# Calculated formation energy and density of states near the Fermi level of crystals of four elements

The table below lists the formation energy and density of states near the Fermi level of 8 crystals of four elements, calculated with PBE+D3(BJ) in GPAW. The mean atomic mass is not a calculated quantity but follows directly from the chemical formula.

```json
[
  {"crystal": "ReSnSe3S", "structure": "P3m1", "mean atomic mass (u)": 95.6, "formation energy (eV/atom)": -0.096, "DOS within 0.2 eV of the Fermi level (states/eV per atom)": 0.6},
  {"crystal": "Ni3P3TeCl3", "structure": "R3", "mean atomic mass (u)": 50.3, "formation energy (eV/atom)": -0.234, "DOS within 0.2 eV of the Fermi level (states/eV per atom)": 0.6},
  {"crystal": "LuAsTe2Se2", "structure": "P-6m2", "mean atomic mass (u)": 110.5, "formation energy (eV/atom)": -0.507, "DOS within 0.2 eV of the Fermi level (states/eV per atom)": 0.7},
  {"crystal": "ZrHfSnTe6", "structure": "P3m1", "mean atomic mass (u)": 128.2, "formation energy (eV/atom)": -0.594, "DOS within 0.2 eV of the Fermi level (states/eV per atom)": 0.3},
  {"crystal": "NbSnSe2S2", "structure": "P2/m", "mean atomic mass (u)": 72.3, "formation energy (eV/atom)": -0.659, "DOS within 0.2 eV of the Fermi level (states/eV per atom)": 0.5},
  {"crystal": "TiSn2Se2S4", "structure": "C2/m", "mean atomic mass (u)": 63.5, "formation energy (eV/atom)": -0.702, "DOS within 0.2 eV of the Fermi level (states/eV per atom)": 0.2},
  {"crystal": "ZrHfNbSe6", "structure": "P3m1", "mean atomic mass (u)": 92.9, "formation energy (eV/atom)": -1.144, "DOS within 0.2 eV of the Fermi level (states/eV per atom)": 0.3},
  {"crystal": "NaTiWO4", "structure": "P3m1", "mean atomic mass (u)": 45.5, "formation energy (eV/atom)": -2.099, "DOS within 0.2 eV of the Fermi level (states/eV per atom)": 0.4}
]
```

Crystals with a higher formation energy tend to have a higher density of states near the Fermi level as well. One departure from the trend involves TiSn2Se2S4 and NaTiWO4: TiSn2Se2S4 has the higher formation energy of the two (-0.702 eV/atom versus -2.099 eV/atom) but the lower density of states near the Fermi level (0.2 states/eV per atom versus 0.4 states/eV per atom). Among the crystals considered, LuAsTe2Se2 has the highest density of states near the Fermi level (0.7 states/eV per atom) and TiSn2Se2S4 the lowest (0.2 states/eV per atom).